Films that contain tin: ionisation energy, electron affinity and band gap

In this section we look at 13 films that contain tin, whose ionisation energy, electron affinity and band gap were calculated with LDA in PySCF and are given in the table below. All crystal structures had first been relaxed with PBE, and the calculations were then carried out on those structures.

<table>
<tr><th>crystal</th><th>crystal structure</th><th>film</th><th>ionisation energy (eV)</th><th>electron affinity (eV)</th><th>band gap (eV)</th></tr>
<tr><td>SnC(11-20)</td><td>P3m1</td><td>3.6 Å</td><td>4.45</td><td>4.09</td><td>0.36</td></tr>
<tr><td>GeSn2Pb(11-20)</td><td>P3m1</td><td>4.6 Å</td><td>4.76</td><td>4.51</td><td>0.25</td></tr>
<tr><td>CdSnTe2(11-20)</td><td>R-3m</td><td>8.9 Å</td><td>4.83</td><td>4.53</td><td>0.30</td></tr>
<tr><td>SnPb2Se2S(11-20)</td><td>P3m1</td><td>8.6 Å</td><td>4.85</td><td>3.97</td><td>0.89</td></tr>
<tr><td>SnPbSeS(11-20)</td><td>R3m</td><td>8.5 Å</td><td>4.87</td><td>3.94</td><td>0.93</td></tr>
<tr><td>GeSn4Te4Se(11-20)</td><td>R3m</td><td>8.8 Å</td><td>4.94</td><td>4.29</td><td>0.65</td></tr>
<tr><td>Ge2SnTe3(010)</td><td>Cm</td><td>8.6 Å</td><td>5.04</td><td>4.37</td><td>0.67</td></tr>
<tr><td>Ge2SnTe2S(010)</td><td>Cm</td><td>4.2 Å</td><td>5.09</td><td>4.09</td><td>1.00</td></tr>
<tr><td>Sn2SeS(100)</td><td>Pmn2_1</td><td>6.2 Å</td><td>5.45</td><td>4.62</td><td>0.83</td></tr>
<tr><td>SnSeS(110)</td><td>Imma</td><td>8.1 Å</td><td>5.98</td><td>5.48</td><td>0.50</td></tr>
<tr><td>Cs2SnCl6(100)</td><td>Fm-3m</td><td>11.4 Å</td><td>7.38</td><td>4.99</td><td>2.39</td></tr>
<tr><td>GeSnO4(100)</td><td>Cmmm</td><td>9.8 Å</td><td>8.17</td><td>7.84</td><td>0.33</td></tr>
<tr><td>SnO2(100)</td><td>rutile</td><td>12.1 Å</td><td>8.51</td><td>7.44</td><td>1.07</td></tr>
</table>

On the whole, crystals with a higher ionisation energy also tend to have a larger electron affinity, although the trend is not without exceptions. Ge2SnTe2S(010) is one case that doesn't fit. Its ionisation energy of 5.09 eV is higher than the 4.83 eV of CdSnTe2(11-20). Its electron affinity of 4.09 eV is smaller than the 4.53 eV of CdSnTe2(11-20). In the table, SnO2(100) has the highest ionisation energy and SnC(11-20) the lowest, with values of 8.51 eV and 4.45 eV respectively.